The table below lists the band gap, density and formation energy of 12 crystals that contain scandium, all calculated with PBEsol in VASP 6.6.1.

```
crystal                 band gap (eV)  density (g/cm³)  formation energy (eV/atom)
Rb2NaScF6 (Fm-3m)               7.057            3.714                     -3.3342
Sc2Sn2O7 (Fd-3m)                2.817            5.654                     -2.5157
Y3ScSi6N8O6 (Cm)                2.581            4.147                     -2.1874
Sc2AlGa3N6 (P31m)               2.434            4.687                     -1.1042
Sc2Zn3O6 (R3m)                  1.952            4.757                     -2.3925
ScAlGa2P4 (I2_12_12_1)          1.262            3.236                     -0.5203
Sc2Ir (I4/mcm)                  0.000            7.976                     -0.7579
ScAgSi (P-62m)                  0.000            5.839                     -0.6235
La3ScC (Pm-3m)                  0.000            5.614                      0.1115
Sc4Se3N (Pm-3m)                 0.000            5.048                     -1.4422
ScNbGa2 (Pmmm)                  0.000            6.839                     -0.4490
ScNbO2 (R-3m)                   0.000            6.605                     -2.3428
```

- There is an inverse tendency here: a higher density usually comes with a smaller band gap.
- The tendency does not always hold. For Sc2Sn2O7 the density is 5.654 g/cm³, for ScAlGa2P4 it is 3.236 g/cm³. The band gap of Sc2Sn2O7 is 2.817 eV, which is larger than the 1.262 eV of ScAlGa2P4.
- Of all the crystals listed, Sc2Ir has the highest density (7.976 g/cm³) and ScAlGa2P4 the lowest (3.236 g/cm³).